The values below were calculated, not measured. They cover density, minimum direct gap, lattice parameter a and maximum zone-centre phonon frequency without LO shift for 16 crystals of space group P3m1 that contain sulfur and were obtained with LDA in CP2K 2026.2. With LDA, volumes tend to come out slightly too small and densities correspondingly slightly too high.

\begin{tabular}{lrrrr}
\hline
crystal & density (g/cm³) & minimum direct gap (eV) & a (Å) & max. phonon at Γ, no LO shift (cm⁻¹) \\
\hline
In4TeSe2S & 5.59 & 0.18 & 4.02 & 252.2 \\
Zn3PbS4 & 5.15 & 1.10 & 3.80 & 345.2 \\
Cd3SeS2 & 5.23 & 0.53 & 4.16 & 298.0 \\
Sn3SeS5 & 5.01 & 1.17 & 3.67 & 347.9 \\
Pb2SeS & 6.89 & 0.85 & 4.96 & 161.2 \\
MgZn2S3 & 3.50 & 2.16 & 3.82 & 387.1 \\
Zn3CdS4 & 4.53 & 1.43 & 3.82 & 356.3 \\
Ga4TeSeS2 & 4.85 & 0.28 & 3.73 & 331.1 \\
Ge2SnS3 & 4.91 & 0.27 & 3.81 & 261.9 \\
ZnHgS2 & 6.36 & 0.33 & 3.90 & 338.3 \\
Zn2CdHgS4 & 5.53 & 0.63 & 3.90 & 347.3 \\
Pb4TeSeS2 & 6.69 & 1.06 & 5.00 & 229.4 \\
MgCd2SeS2 & 4.39 & 0.91 & 4.13 & 345.8 \\
Zr2SeS3 & 4.58 & 0.89 & 3.61 & 343.6 \\
ZnCdHgS3 & 5.83 & 0.36 & 3.98 & 335.6 \\
Sn4Se3S5 & 5.30 & 0.61 & 3.70 & 339.7 \\
\hline
\end{tabular}

On the whole, a larger minimum direct gap went with a higher maximum zone-centre phonon frequency without LO shift in this table. Against this tendency, Pb4TeSeS2 had a larger minimum direct gap than ZnHgS2 (1.06 eV and 0.33 eV) but a lower maximum zone-centre phonon frequency without LO shift (229.4 cm⁻¹ and 338.3 cm⁻¹). Another exception was found for Pb2SeS and Ga4TeSeS2. The minimum direct gap of Pb2SeS was larger (0.85 eV against 0.28 eV for Ga4TeSeS2), but its maximum zone-centre phonon frequency without LO shift of 161.2 cm⁻¹ was lower than the 331.1 cm⁻¹ of Ga4TeSeS2. Of the crystals listed, MgZn2S3 had the largest minimum direct gap, 2.16 eV, and In4TeSe2S the smallest minimum direct gap, 0.18 eV.